Listed below are 7 crystals of space group P2_1 that contain nickel with their lattice parameter c and lattice parameter b, all calculated in Quantum ESPRESSO 7.5 with PBEsol.

```
crystal   c (Å)   b (Å)
Ni2SiGe    4.60  4.5216
Al2CoNi    4.57  4.5562
NiRuSi2    4.56  4.6000
NiRuSiGe   4.62  4.7200
NiRuGe2    4.74  4.7557
NiPdSi2    4.66  4.8246
Ni4Si3Ge   6.67  5.5936
```

The lattice parameter b and the lattice parameter c mostly rise together across the table. NiRuSi2 runs against this: its lattice parameter b is larger than that of Ni2SiGe (4.6000 Å against 4.5216 Å), yet its lattice parameter c is smaller (4.56 Å against 4.60 Å). The lattice parameter c ranges from 4.56 Å for NiRuSi2 to 6.67 Å for Ni4Si3Ge.